For 6 crystals that contain germanium, transverse speed of sound, formation energy and longitudinal speed of sound were calculated with PBEsol in VASP 6.6.1, and the table gives the results.

| crystal | structure | transverse speed of sound (km/s) | formation energy (eV/atom) | longitudinal speed of sound (km/s) |
|---|---|---|---|---|
| GeSn | P3m1 | 2.1 | 0.08 | 3.9 |
| LiInGe | half-Heusler | 2.7 | −0.26 | 4.3 |
| SiGe3Sn2 | P3m1 | 2.7 | 0.07 | 4.6 |
| Ni3Ge2 | P-6m2 | 2.7 | −0.33 | 5.6 |
| ZrHfGe2O8 | P2 | 2.9 | −2.58 | 6.4 |
| MoSiGe | P3_212 | 4.2 | −0.36 | 7.0 |

Of all entries, GeSn has the highest formation energy (0.08 eV/atom) and ZrHfGe2O8 the lowest (−2.58 eV/atom). Crystals with a higher longitudinal speed of sound mostly have a lower formation energy. An exception is SiGe3Sn2. Its longitudinal speed of sound, 4.6 km/s, is higher than that of LiInGe, 4.3 km/s, but its formation energy, 0.07 eV/atom, is higher than the −0.26 eV/atom of LiInGe.